### Calculated density of states near the Fermi level and distance to the site's neighbours of germanium-doped crystals

Calculations with r2SCAN in VASP 6.6.1 give the density of states near the Fermi level and distance to the site's neighbours for the 13 germanium-doped crystals in the table below.

```
crystal	crystal structure	defect	DOS within 0.4 eV of the Fermi level (states/eV per atom)	mean distance to neighbours (Å)
Li2Si	R-3m	Ge-doped, cell of 24 atoms	0.18	2.3157
AlB2	P6/mmm	Ge-doped, cell of 24 atoms	0.12	2.4551
NiSi	Pmmn	Ge-doped, cell of 32 atoms	0.27	2.4073
Al3Cu2	P-3m1	Ge-doped, cell of 30 atoms	0.25	2.5263
V3Si	Pm-3n	Ge-doped, cell of 32 atoms	1.18	2.6539
LiAl2Rh	Heusler	Ge-doped, cell of 32 atoms	0.34	2.5691
B3PN2	P3m1	Ge-doped, cell of 24 atoms	0.06	1.9355
Al4NiCu	P3m1	Ge-doped, cell of 24 atoms	0.35	2.4511
ThAl2	cubic Laves	Ge-doped, cell of 24 atoms	0.72	2.8862
InBP2	P3m1	Ge-doped, cell of 36 atoms	0.16	2.3331
Hf2SiAs3	P-4m2	Ge-doped, cell of 24 atoms	0.28	2.6859
InPt7	Fm-3m	Ge-doped, cell of 32 atoms	0.98	2.7816
CaAl2	cubic Laves	Ge-doped, cell of 24 atoms	0.44	2.8566
```

Of all the crystals in the table, Ge-doped ThAl2 has the largest distance to the site's neighbours, 2.8862 Å, and Ge-doped B3PN2 the smallest, 1.9355 Å. On the whole, the distance to the site's neighbours is larger where the density of states near the Fermi level is higher, although this is a tendency and not a strict rule. Ge-doped V3Si and Ge-doped CaAl2 go against the tendency. Although the density of states near the Fermi level of Ge-doped V3Si is higher (1.18 states/eV per atom versus 0.44 states/eV per atom), its distance to the site's neighbours is smaller than that of Ge-doped CaAl2 (2.6539 Å versus 2.8566 Å). The mean distance to the site's neighbours is 2.2412 Å for the 3 crystals that contain boron and 2.6134 Å for all the others.